### Density of states near the Fermi level, lattice parameter c and formation energy for crystals of space group P4/m that contain gallium

For each of 8 crystals of space group P4/m that contain gallium, the file records the density of states near the Fermi level, lattice parameter c and formation energy as calculated with PBE using the unnamed plane-wave code.

\begin{tabular}{lrrr}
\hline
crystal & DOS within 0.2 eV of the Fermi level (states/eV per atom) & c (Å) & formation energy (eV/atom) \\
\hline
Ga3W2 & 0.492 & 3.6463 & 0.2655 \\
Ta2Ga3 & 0.496 & 4.0354 & -0.1362 \\
Zn4GaNi5 & 0.526 & 2.7709 & -0.2701 \\
Ti2Ga3 & 0.560 & 3.9990 & -0.4590 \\
GaCd4Ni5 & 0.579 & 2.9165 & -0.0546 \\
Mg4GaNi5 & 0.600 & 2.9458 & -0.2212 \\
GaNi5Hg4 & 0.603 & 2.9817 & 0.0804 \\
Ga3Mo2 & 0.622 & 3.6521 & -0.0046 \\
\hline
\end{tabular}

Ta2Ga3 has the largest lattice parameter c of all entries, at 4.0354 Å. At the other end is Zn4GaNi5, with 2.7709 Å. Sorting by density of states near the Fermi level does not bring the values of lattice parameter c into any recognisable order. The mean lattice parameter c is 2.9037 Å for the 4 crystals that contain nickel and 3.8332 Å for those that do not.